## Outward shift of the neighbours and density of states near the Fermi level for silicon vacancies

The table gives outward shift of the neighbours and density of states near the Fermi level for 8 silicon vacancies, calculated with PBE in VASP.

```
crystal,crystal structure,defect,mean outward shift of neighbours (Å),DOS within 0.4 eV of the Fermi level (states/eV per atom)
Ta2Si,I4/mcm,"Si vacancy, cell of 23 atoms",-0.065,0.7
TiSi2,Fddd,"Si vacancy, cell of 35 atoms",-0.025,0.5
Ti3IrSi4,Pm,"Si vacancy (site 2 of 4), cell of 31 atoms",-0.011,0.6
PdPtSi2,Pmn2_1,"Si vacancy (site 2 of 2), cell of 31 atoms",0.005,0.3
CoNi3Si8,Cmmm,"Si vacancy (next to 4 Ni), cell of 23 atoms",0.033,0.3
NiSi,P2_13,"Si vacancy, cell of 31 atoms",0.072,0.4
Pt2Si3,P6_3/mmc,"Si vacancy (6-fold site), cell of 39 atoms",0.078,0.3
Si7C,P-43m,"Si vacancy (next to 1 C), cell of 31 atoms",0.413,0.2
```

Broadly, as the outward shift of the neighbours rises here, the density of states near the Fermi level falls. The Si vacancy in NiSi and the Si vacancy in PdPtSi2 are an exception. The outward shift of the neighbours of the Si vacancy in NiSi, 0.072 Å, exceeds that of the Si vacancy in PdPtSi2, 0.005 Å, yet the density of states near the Fermi level of the Si vacancy in NiSi is higher: 0.4 states/eV per atom against 0.3 states/eV per atom.